### Computed density of states near the Fermi level and Fermi velocity for crystals that contain aluminium

I calculated the density of states near the Fermi level and Fermi velocity of 9 crystals that contain aluminium with LDA, using ABINIT, and collect the results in the table below. I took the crystal structures from earlier relaxations performed with PBEsol. I obtained the mean atomic mass from the chemical formula alone, not from the calculations.

| crystal | DOS within 0.2 eV of the Fermi level (states/eV per atom) | mean Fermi velocity (×10⁵ m/s) | mean atomic mass (u) |
|---|---|---|---|
| AlCuO2 (R3m) | 0.36 | 1.152 | 31 |
| AlAuO2 (R3m) | 0.76 | 1.000 | 64 |
| Al3Cu (R-3m) | 0.33 | 11.266 | 36 |
| Al3Ag (R-3m) | 0.33 | 11.121 | 47 |
| HfAl (Cmcm) | 0.60 | 4.616 | 103 |
| Al2Cu (P4/mmm) | 0.30 | 10.129 | 39 |
| Al2CoAg (P4/mmm) | 0.47 | 4.923 | 55 |
| Al3Ni (R-3m) | 0.31 | 6.798 | 35 |
| Al2CoCu (P4/mmm) | 0.50 | 4.440 | 44 |

I observe a general tendency for the density of states near the Fermi level to be lower in crystals whose Fermi velocity is higher, with some exceptions. The trend breaks down for Al3Cu relative to Al2Cu. Its Fermi velocity is higher, at 11.266 ×10⁵ m/s against 10.129 ×10⁵ m/s, but its density of states near the Fermi level is higher, at 0.33 states/eV per atom against 0.30 states/eV per atom. Of the crystals in the table, AlAuO2 has the highest density of states near the Fermi level, 0.76 states/eV per atom, and Al2Cu has the lowest, 0.30 states/eV per atom.